The table lists the outward shift of the neighbours, defect formation energy, maximum shift of a host atom and density of states near the Fermi level of 10 point defects in crystals that contain germanium, calculated with PBE in VASP.

```
crystal     crystal structure                                                      defect  mean outward shift of neighbours (Å)  defect formation energy (eV)  max. shift of a host atom (Å)  DOS within 0.4 eV of the Fermi level (states/eV per atom)
Si3Ge4Sn                  R3m                         Si-on-Sn antisite, cell of 32 atoms                                  -0.2                        -0.300                           0.19                                                      0.060
SnGeSiC                  P3m1                         Ge-on-Si antisite, cell of 36 atoms                                   0.1                         0.421                           0.06                                                      0.085
Si8GeC7                    Pm                   C vacancy (site 1 of 7), cell of 31 atoms                                  -0.1                         2.639                           0.24                                                      0.098
Si4GeC3                 P-43m                         Si-on-Ge antisite, cell of 32 atoms                                   0.0                        -0.385                           0.02                                                      0.101
SiGe2Sn                  P3m1          Ge-on-Sn antisite (next to 4 Ge), cell of 32 atoms                                  -0.1                        -0.184                           0.14                                                      0.109
WSiGe                      Pm                   W vacancy (site 4 of 4), cell of 23 atoms                                  -0.1                         1.839                           0.14                                                      0.174
Si2GeC                   P3m1           Si-on-Ge antisite (site 1 of 3), cell of 36 atoms                                   0.0                        -0.290                           0.04                                                      0.190
GeSn2C                  P-4m2                          C-on-Ge antisite, cell of 32 atoms                                  -0.3                         1.377                           0.32                                                      0.195
GeSn                     P3m1                 Sn vacancy (next to 4 Sn), cell of 31 atoms                                  -0.6                         1.075                           0.62                                                      0.291
WMo3Si4Ge4               P4mm  Si vacancy (next to 4 Ge, 5 Mo and 1 Si), cell of 23 atoms                                   0.0                         2.296                           0.16                                                      0.415
```

The Sn vacancy in GeSn has the largest maximum shift of a host atom (0.62 Å), while the Si-on-Ge antisite in Si4GeC3 has the smallest maximum shift of a host atom (0.02 Å). On the whole, the outward shift of the neighbours falls as the maximum shift of a host atom rises. For the Ge-on-Si antisite in SnGeSiC and the Si-on-Ge antisite in Si4GeC3 the order is different: the Ge-on-Si antisite in SnGeSiC has the larger maximum shift of a host atom (0.06 Å versus 0.02 Å), while its outward shift of the neighbours (0.1 Å) is larger than that of the Si-on-Ge antisite in Si4GeC3 (0.0 Å).

Energies are given for neutral defects, taking the pure elements as the source and sink of atoms.